## Table of mean nearest-neighbour distance and minimum direct gap for sheets that contain selenium

Calculations with PBEsol in GPAW 26.7.0 were carried out for 16 sheets that contain selenium, and the resulting mean nearest-neighbour distance and minimum direct gap are collected below.

| crystal | mean nearest-neighbour distance (Å) | minimum direct gap (eV) |
|---|---|---|
| Mo3SeS5 | 2.404 | 1.75 |
| Ge4SeS7 | 2.414 | 0.57 |
| Ge2SeS3 | 2.425 | 0.26 |
| Ga6Se5S | 2.425 | 2.28 |
| MgGeSe2 | 2.526 | 0.98 |
| Sb4Se3S3 | 2.552 | 1.19 |
| Zr3Se2S4 | 2.565 | 0.84 |
| CdGeSe2 | 2.574 | 0.30 |
| Ga3In3Te3Se2S | 2.579 | 0.28 |
| Sc2TeSeS | 2.628 | 1.30 |
| AlGa2Sb3Se9 | 2.636 | 0.78 |
| Sb2As2Te3Se3 | 2.746 | 0.55 |
| YAsTeSe2 | 2.771 | 1.23 |
| Sc2In2Te5Se | 2.805 | 0.31 |
| Ge2Bi2Se5 | 2.809 | 0.72 |
| In2Bi2Te5Se | 2.921 | 0.59 |

For Ga6Se5S, a minimum direct gap of 2.28 eV is obtained, the largest in the table. The smallest, 0.26 eV, is obtained for Ge2SeS3. A clear connection between the minimum direct gap and the mean nearest-neighbour distance is not apparent in these data. The 3 crystals that contain indium have a mean minimum direct gap of 0.39 eV, the others one of 0.98 eV.